Here, 9 scandium vacancies are listed with their maximum shift of a host atom and outward shift of the neighbours. Each value was computed with PBEsol in VASP 6.6.1.

```
crystal     crystal structure                                      defect  max. shift of a host atom (Å)  mean outward shift of neighbours (Å)
LaScO3                   Pnma                Sc vacancy, cell of 39 atoms                          0.222                                  0.11
Sc2GaIn2N5                R3m  Sc vacancy (site 1 of 2), cell of 29 atoms                          0.142                                  0.14
LaSc2BiO6                  R3  Sc vacancy (site 2 of 2), cell of 29 atoms                          0.498                                  0.28
Sc2GaN3                  P3m1  Sc vacancy (site 1 of 4), cell of 35 atoms                          0.304                                  0.14
ScAuSn           half-Heusler                Sc vacancy, cell of 23 atoms                          0.056                                  0.01
YSc2In2N5                  Cm  Sc vacancy (site 2 of 2), cell of 29 atoms                          0.228                                  0.18
ScAlN2                 P4/mmm                Sc vacancy, cell of 31 atoms                          0.079                                  0.04
Sc4AlN5                  I4/m                Sc vacancy, cell of 29 atoms                          0.195                                  0.13
ScZnInO4                  R3m                Sc vacancy, cell of 27 atoms                          0.396                                  0.17
```

Crystals with a larger maximum shift of a host atom tend to have a larger outward shift of the neighbours as well. This is a general trend and not a strict rule. One exception can be seen when the Sc vacancy in LaScO3 is compared with the Sc vacancy in Sc2GaIn2N5. The Sc vacancy in LaScO3 has the larger maximum shift of a host atom, 0.222 Å against 0.142 Å. But its outward shift of the neighbours is smaller, 0.11 Å against 0.14 Å.

The largest outward shift of the neighbours in the table belongs to the Sc vacancy in LaSc2BiO6 (0.28 Å). The smallest outward shift of the neighbours belongs to the Sc vacancy in ScAuSn (0.01 Å). Of the crystals in the table, 3 contain oxygen. Their mean outward shift of the neighbours is 0.19 Å. The mean outward shift of the neighbours of all others is 0.11 Å.